**Crystals of space group P-6m2: density, formation energy and density of states near the Fermi level**

The following table gives density, formation energy and density of states near the Fermi level for 9 crystals of space group P-6m2. Each value is a calculated one. The method is rVV10, and the program is the unnamed code.

```
crystal,density (g/cm³),formation energy (eV/atom),DOS within 0.2 eV of the Fermi level (states/eV per atom)
TcBrN,7.1,0.38,0.81
TiTaTe2Se2,7.0,-0.60,0.75
PtMoS4,6.0,-0.39,0.51
FeSbSe2S2,5.1,-0.06,0.57
CdGeSe2,4.5,-0.17,0.49
ScB3N4,2.4,0.15,0.19
GePbSe2,5.3,-0.19,0.18
KGaSeS,3.1,-0.33,0.57
GaAgSeS,4.7,-0.14,0.49
```

The formation energy is highest for TcBrN, at 0.38 eV/atom. It is lowest for TiTaTe2Se2, at -0.60 eV/atom. In this set, the density does not follow the formation energy in any clear way. A mean formation energy of -0.25 eV/atom holds for the 6 crystals that contain selenium. The other crystals have a mean formation energy of 0.05 eV/atom.